For 11 crystals that contain zinc, the minimum direct gaps were calculated with HSEsol using VASP 6.6.1. The values are given below. The structures used were not relaxed with the present method but had been relaxed earlier with r2SCAN. The column with the mean atomic mass is derived from the formula, not from the calculated results.

| crystal | structure | minimum direct gap (eV) | mean atomic mass (u) |
|---|---|---|---|
| CaZnBiF | P4/nmm | 0.8 | 83.36 |
| ZnCd5Te6 | P31m | 1.4 | 116.09 |
| ZnHgTeS | R3m | 0.5 | 106.41 |
| Zn5Cd3S8 | P3m1 | 2.2 | 57.54 |
| MgZn3Se2S2 | P3m1 | 2.6 | 55.31 |
| Zn5Se2S3 | R3m | 2.5 | 58.10 |
| Zn4SeS3 | Pm | 2.9 | 54.58 |
| ZnIn2SnN4 | Pm | 0.5 | 58.72 |
| Zn3Hg3Se2S4 | P3m1 | 1.1 | 90.34 |
| ZnSnSb2 | I-42d | 0.4 | 106.90 |
| MgZn5Te5S | P3m1 | 1.4 | 85.11 |

- In terms of minimum direct gap, Zn4SeS3 comes out on top with 2.9 eV, and ZnSnSb2 at the bottom with 0.4 eV.
- Mean atomic mass and minimum direct gap run roughly against each other: the crystals with a higher mean atomic mass mostly have a smaller minimum direct gap.
- Exceptions exist, such as ZnCd5Te6 compared with ZnIn2SnN4. The mean atomic mass of ZnCd5Te6 (116.09 u) is higher than that of ZnIn2SnN4 (58.72 u), but its minimum direct gap (1.4 eV) is larger than 0.5 eV.
- Zn5Se2S3 and ZnIn2SnN4 have almost the same mean atomic mass (58.10 u and 58.72 u), but clearly differ in minimum direct gap (2.5 eV and 0.5 eV).

Whether each of these crystals can be made is not settled by calculations like these, and some exist only on paper.